# Crystals that contain oxygen: density, band gap and net spin moment per atom

The 13 crystals that contain oxygen in this table are compared by density, band gap and net spin moment per atom. The calculations used PBEsol and were run in VASP 6.6.1. Unlike the calculated properties, the mean atomic mass requires nothing beyond the formula.

```
crystal    structure  density (g/cm³)  mean atomic mass (u)  band gap (eV)  net moment per atom (μB)
Eu2MgO3         Immm             7.66                 62.70            0.0                     2.331
Mn3O4       I4_1/amd             4.90                 32.69            0.0                     1.836
GdZnPO          R-3m             6.82                 67.40            0.5                     1.750
CaCr2O4       spinel             4.27                 29.72            0.8                     0.857
MnCoBi2O6       P4mm             9.17                 62.78            0.0                     0.415
LiV2O4        spinel             4.23                 24.69            0.0                     0.366
Sr2LaRuO6        R-3             5.84                 51.12            0.2                     0.300
CaCeSbO       P4/nmm             5.78                 79.49            0.0                     0.249
TiTaN2O         Fmmm             8.01                 54.57            0.0                     0.177
VPbO4           Cmmm             7.43                 53.69            0.0                     0.126
La4Ni3O10     I4/mmm             7.48                 52.45            0.0                     0.018
ZnNi3O4         R-3m             7.05                 38.18            0.7                     0.000
Li2VO2          C2/m             3.81                 19.36            0.4                     0.000
```

The density is highest for MnCoBi2O6 (9.17 g/cm³) and lowest for Li2VO2 (3.81 g/cm³). In most of the table, where the mean atomic mass is higher, the density is higher as well. The tendency does not hold for CaCeSbO and La4Ni3O10. The mean atomic mass of CaCeSbO, 79.49 u, is higher than that of La4Ni3O10, 52.45 u, but its density, 5.78 g/cm³, is lower than the 7.48 g/cm³ of La4Ni3O10. The lower density of CaCeSbO despite its heavier atoms follows from its volume per atom of 22.8 Å³, against 11.6 Å³ for La4Ni3O10. Density equals mean atomic mass divided by volume per atom, and here the volume ratio exceeds the mass ratio. The band gaps given here were calculated with PBEsol and are therefore usually smaller than measured ones.